Calculated band gaps of 10 crystals that contain titanium. Method r2SCAN+rVV10, program VASP 6.6.1. Prior structure relaxation: r2SCAN. Mean atomic mass comes from the formula alone.

\begin{tabular}{lrr}
\hline
crystal & band gap (eV) & mean atomic mass (u) \\
\hline
TiTaNb2Ir8 (R3m) & 0.000 & 163 \\
Ti2Cu5AgW2 (P4mm) & 0.000 & 89 \\
Ti2TaMoSi4 (Pmm2) & 0.000 & 61 \\
TiTaVC3 (I4mm) & 0.000 & 53 \\
SrTi2PbO6 (P4/mmm) & 2.304 & 49 \\
Sr2TiSnO6 (Fm-3m) & 3.571 & 44 \\
ZrTi2N3 (P-3m1) & 0.000 & 38 \\
TiGeO4 (Cmmm) & 1.650 & 31 \\
TiO2 (Pbcn) & 3.006 & 27 \\
TiSiO4 (P2) & 3.975 & 23 \\
\hline
\end{tabular}

Band gap tends to fall as mean atomic mass rises in this table. An exception is SrTi2PbO6: its mean atomic mass is higher than that of ZrTi2N3 (49 u against 38 u), yet its band gap is larger (2.304 eV against 0.000 eV). The tendency also fails for Sr2TiSnO6 and TiGeO4: with a higher mean atomic mass than TiGeO4 (44 u against 31 u), Sr2TiSnO6 still has a larger band gap (3.571 eV against 1.650 eV). The 5 crystals that contain oxygen have a mean band gap of 2.901 eV, the others 0.000 eV. The calculations leave open whether every crystal here can be made. Some are known only on paper.